Numerical experiment: formation energy and mean nearest-neighbour distance of crystals of space group C2/m

In this experiment 14 crystals of space group C2/m were calculated with PBEsol in the unnamed plane-wave code, and their formation energy and mean nearest-neighbour distance are set out below. Mean atomic masses were obtained from the formulae rather than computed.

| crystal | formation energy (eV/atom) | mean nearest-neighbour distance (Å) | mean atomic mass (u) |
|---|---|---|---|
| ReW7 | 0.023 | 2.7181 | 184.14 |
| Hf5MnAs4 | −0.857 | 2.6531 | 124.71 |
| Cd8Te4Se3S | −0.356 | 2.8328 | 104.92 |
| RbAuBr3 | −0.977 | 2.6649 | 104.43 |
| In2NiAg | −0.081 | 2.6468 | 99.05 |
| GeSn | 0.083 | 2.7345 | 95.67 |
| HfW2SnS8 | −0.765 | 2.4303 | 76.78 |
| Sr2CaMgCu4As4 | −0.691 | 2.6060 | 66.12 |
| CoGe | −0.291 | 2.3650 | 65.78 |
| Co3Ir2Si10 | −0.554 | 2.2992 | 56.14 |
| MgSb2O6 | −1.622 | 1.9434 | 40.42 |
| Mg5Sn2O7 | −2.193 | 2.0520 | 33.64 |
| Li3InCo2O6 | −1.565 | 1.9650 | 29.12 |
| Ti3Al2N5 | −1.596 | 2.0366 | 26.76 |

The highest formation energy belongs to GeSn (0.083 eV/atom) and the lowest to Mg5Sn2O7 (−2.193 eV/atom). Sorting the table by mean nearest-neighbour distance shows the formation energy increasing for the most part. RbAuBr3 and CoGe do not fit the pattern. With 2.6649 Å, RbAuBr3 has a larger mean nearest-neighbour distance than CoGe with 2.3650 Å, yet the formation energy of RbAuBr3 (−0.977 eV/atom) is lower than that of CoGe (−0.291 eV/atom). For the 3 crystals that contain oxygen, the mean formation energy comes to −1.793 eV/atom. The remaining crystals average −0.551 eV/atom.